The values in the following table are the lattice parameter a, isotopically pure lattice thermal conductivity at 300 K and minimum optical phonon frequency of 8 crystals of space group P3m1 that contain arsenic. I obtained them from r2SCAN calculations carried out in the unnamed code.

\begin{tabular}{lrrr}
\hline
crystal & a (Å) & lattice thermal conductivity at 300 K, single isotopes (W/(m K)) & min. optical phonon at Γ (cm⁻¹) \\
\hline
AlGaIn4As6 & 4.2041 & 15.4 & 31 \\
AlIn5As3P3 & 4.1958 & 23.6 & 33 \\
AlIn2Sb2As & 4.4413 & 13.1 & 34 \\
Al3GaIn2As6 & 4.1003 & 20.6 & 35 \\
Ga6As5P & 3.9678 & 32.3 & 41 \\
AlGa2InAs4 & 4.0716 & 21.7 & 43 \\
Al2Ga4As3P3 & 3.9215 & 41.6 & 45 \\
AlGaInAs3 & 4.1093 & 21.5 & 48 \\
\hline
\end{tabular}

A higher isotopically pure lattice thermal conductivity at 300 K mostly goes with a smaller lattice parameter a in this table. The tendency does not hold for AlIn5As3P3 and Al3GaIn2As6: with 23.6 W/(m K) the isotopically pure lattice thermal conductivity at 300 K of AlIn5As3P3 is higher than the 20.6 W/(m K) of Al3GaIn2As6, while the lattice parameter a of AlIn5As3P3, 4.1958 Å, is larger than that of Al3GaIn2As6, 4.1003 Å. The lattice parameter a ranges from 3.9215 Å for Al2Ga4As3P3 to 4.4413 Å for AlIn2Sb2As. The 3 crystals that contain phosphorus have a mean lattice parameter a of 4.0284 Å. The others average 4.1853 Å.